Calculated band gaps of crystals that contain oxygen

We calculated the band gaps of 9 crystals that contain oxygen with HSE06+D3(BJ). The calculations were run in the unnamed code. The results are in the table. The crystal structures were relaxed with PBEsol before these calculations. The column with the mean atomic mass needs no calculation. The formula is enough to find it.

| crystal | mean atomic mass (u) | band gap (eV) |
|---|---|---|
| SrTaNO2 (Pmc2_1) | 62.91 | 2.2 |
| TaSbO5 (Pm) | 54.67 | 3.0 |
| MgZnO2 (P3m1) | 30.42 | 3.5 |
| HfTiO4 (P-4m2) | 48.39 | 4.0 |
| HfSnO4 (P-42_1m) | 60.20 | 4.4 |
| LiTaO3 (R-3c) | 47.18 | 4.8 |
| KNbO3 (C2/m) | 36.00 | 5.0 |
| SiGeO4 (C222_1) | 27.45 | 6.3 |
| MgSiO3 (R-3) | 20.08 | 8.0 |

In most cases, a larger band gap goes with a lower mean atomic mass. There may be exceptions. The trend does not hold for HfSnO4 and MgZnO2. HfSnO4 has a band gap of 4.4 eV and MgZnO2 one of 3.5 eV. Still, the mean atomic mass of HfSnO4 is higher: 60.20 u against 30.42 u.

We split the table into two groups. The 3 crystals that contain tantalum have a mean band gap of 3.3 eV. The others average 5.2 eV. The largest band gap belongs to MgSiO3, with 8.0 eV. The smallest band gap belongs to SrTaNO2, with 2.2 eV.